## Densities of states near the Fermi level of crystals that contain iridium

In this experiment 7 crystals that contain iridium were calculated with PBE in FLEUR, and their densities of states near the Fermi level are set out below. No relaxation was performed at this stage. The structures had already been relaxed with LDA. Unlike the other quantities, the mean atomic mass requires no calculation beyond the formula.

| crystal | mean atomic mass (u) | DOS within 0.2 eV of the Fermi level (states/eV per atom) |
|---|---|---|
| Al6CuIr (P-6m2) | 52.2 | 0.3 |
| NiIr2Si6 (Immm) | 68.0 | 0.3 |
| V3Ir (Pm-3n) | 86.3 | 0.6 |
| Mn3PdIrMo3 (Pm) | 93.9 | 1.2 |
| NiPt2IrSi2 (R-3m) | 116.2 | 0.6 |
| ZrInIr4 (F-43m) | 162.5 | 0.8 |
| ZrHgIr4 (F-43m) | 176.8 | 0.9 |

Sorting the table by mean atomic mass shows the density of states near the Fermi level increasing for the most part. An exception is ZrInIr4: its mean atomic mass is higher than that of Mn3PdIrMo3 (162.5 u against 93.9 u), yet its density of states near the Fermi level is lower (0.8 states/eV per atom against 1.2 states/eV per atom).